We calculated the net spin moment per atom and degree of spin polarisation near the Fermi level of 7 crystals that contain iridium with LDA in GPAW. The results are collected in the table below.

| crystal | net moment per atom (μB) | degree of spin polarisation (%) |
|---|---|---|
| TiCoNiIr (Pmmm) | 0.1 | 4.07 |
| NbCoNiIr (Pmmm) | 0.1 | 20.46 |
| TaCoNiIr (Pmmm) | 0.1 | 20.83 |
| Co4Ni2Ir (Cm) | 1.0 | 29.81 |
| MnCoIrGe (F-43m) | 1.2 | 37.12 |
| FeCoIrSi (F-43m) | 1.1 | 64.02 |
| FeIr2Sn (Heusler) | 0.9 | 72.75 |

Crystals with a higher degree of spin polarisation near the Fermi level mostly have a larger net spin moment per atom as well. This is a tendency, not a strict rule. Compare FeIr2Sn and MnCoIrGe. FeIr2Sn has the higher degree of spin polarisation near the Fermi level, 72.75 % against 37.12 %. Its net spin moment per atom, however, is smaller: 0.9 μB against 1.2 μB.